The table below lists the band gaps of 20 crystals that contain germanium, calculated with G0W0@PBE in VASP 6.6.1. The structures used here come from an earlier relaxation with rev-vdW-DF2. The mean atomic mass in the table is not a calculated result. It follows directly from the formula.

| crystal | structure | band gap (eV) | mean atomic mass (u) |
|---|---|---|---|
| Sc2Ge2O5 | P-3m1 | 1.4 | 35.02 |
| GeO | Cmc2_1 | 2.5 | 44.31 |
| Ge4S3O | Pm | 1.3 | 50.34 |
| ScGe2SbS5 | P3m1 | 1.0 | 52.48 |
| Ge3SnS4 | Pm | 1.3 | 58.10 |
| Ge4SeS3 | Pm | 1.3 | 58.21 |
| CdGeSn2O4 | Cm | 1.6 | 60.81 |
| Ge2SeS | P2_1/m | 1.2 | 64.07 |
| Ge2SeS | Pmc2_1 | 1.2 | 64.07 |
| Ge2Sn2TeS3 | Pm | 0.7 | 75.81 |
| Ge2Sn2TeSeS2 | Pm | 0.6 | 81.67 |
| Ge3SnTeSe2S | Pm | 0.8 | 81.78 |
| GeSnSe2 | Pmn2_1 | 0.7 | 87.32 |
| Ge3SnTeSe3 | Pm | 0.5 | 87.64 |
| Ge4Te3S | Pm | 0.4 | 88.17 |
| GePbPBr | Pmn2_1 | 0.6 | 97.68 |
| ScGe2SbTe5 | P3m1 | 0.6 | 105.55 |
| Ge2Sn2Te3Se | Pm | 0.3 | 105.56 |
| Y2Ge2Te5 | P-3m1 | 1.2 | 106.79 |
| GeBi4Te7 | P-3m1 | 0.6 | 150.15 |

The band gap ranges from 0.3 eV for Ge2Sn2Te3Se up to 2.5 eV for GeO. Crystals with a higher mean atomic mass mostly have a smaller band gap. Y2Ge2Te5 and Ge2Sn2TeSeS2 go against this: Y2Ge2Te5 has a mean atomic mass of 106.79 u and Ge2Sn2TeSeS2 one of 81.67 u, but the band gap is 1.2 eV for Y2Ge2Te5 and 0.6 eV for Ge2Sn2TeSeS2, so that of Y2Ge2Te5 is larger. The 4 crystals that contain oxygen have a mean band gap of 1.7 eV, the others one of 0.8 eV. Calculations of this kind do not show whether all of these crystals can actually be made, and some of them exist only on paper.